Using r2SCAN as implemented in the unnamed plane-wave code, the volume per atom and band gap were computed for 9 crystals that contain phosphorus. The table summarizes these values. While the other quantities were calculated, the mean atomic mass is obtained simply from the formula.

| crystal | volume per atom (Å³) | mean atomic mass (u) | band gap (eV) |
|---|---|---|---|
| In5Sb3P2 (R3m) | 31.3 | 100 | 0.000 |
| Al2In4Sb5P (P3m1) | 31.6 | 96 | 0.000 |
| In6SbAsP4 (Cm) | 27.6 | 84 | 0.452 |
| Ga2SbP (F-43m) | 24.4 | 73 | 0.000 |
| TaNb3P4 (Pmm2) | 16.0 | 73 | 0.000 |
| Ga2InBP4 (P3m1) | 19.4 | 49 | 0.354 |
| B4As3P (Cm) | 13.2 | 37 | 1.244 |
| Al4GaP5 (Imm2) | 20.5 | 33 | 1.908 |
| Al4PS3N (P-6m2) | 16.8 | 28 | 0.000 |

Crystals with a higher mean atomic mass tend to have a larger volume per atom as well, although the relation is not strict. A case that does not fit is that of TaNb3P4 and Al4GaP5. The mean atomic mass is 73 u for TaNb3P4 and 33 u for Al4GaP5, and the volume per atom is 16.0 Å³ and 20.5 Å³, so the crystal with the higher mean atomic mass here has the smaller volume per atom. The largest volume per atom in the table belongs to Al2In4Sb5P (31.6 Å³), while B4As3P has the smallest (13.2 Å³). The mean volume per atom is 28.7 Å³ among the 4 crystals that contain antimony and 17.2 Å³ among those that do not.